This table holds calculated values, not measured ones: the Fermi velocity, elastic constant C11, density of states near the Fermi level and mean nearest-neighbour distance of 11 elemental crystals, obtained with WC in SIESTA.

| crystal | structure | mean Fermi velocity (×10⁵ m/s) | C11 (GPa) | DOS within 0.2 eV of the Fermi level (states/eV per atom) | mean nearest-neighbour distance (Å) |
|---|---|---|---|---|---|
| Rh | fcc | 6.10 | 458.9 | 1.313 | 2.683 |
| Pb | fcc | 14.35 | 50.1 | 0.492 | 3.520 |
| Fe | fcc | 3.85 | 353.6 | 1.584 | 2.418 |
| Ag | bcc | 13.93 | 115.5 | 0.278 | 2.806 |
| Pd | P6_3/mmc | 2.31 | 274.6 | 2.193 | 2.741 |
| Ge | Pm-3m | 14.46 | 159.0 | 0.464 | 2.696 |
| Fe | bcc | 4.12 | 304.7 | 0.918 | 2.428 |
| Li | bcc | 8.47 | 12.9 | 0.473 | 2.967 |
| As | Pm-3m | 16.18 | 195.3 | 0.423 | 2.730 |
| Mg | I4/mmm | 10.72 | 27.7 | 0.421 | 3.086 |
| Na | bcc | 11.27 | 10.3 | 0.434 | 3.617 |

- As a tendency, the elastic constant C11 falls as the mean nearest-neighbour distance rises in this table.
- The tendency does not hold for Pb and Li. The mean nearest-neighbour distance of Pb is 3.520 Å and that of Li is 2.967 Å, but the elastic constant C11 of Pb, 50.1 GPa, is higher than the 12.9 GPa of Li.
- The elastic constant C11 ranges from 10.3 GPa for Na to 458.9 GPa for Rh.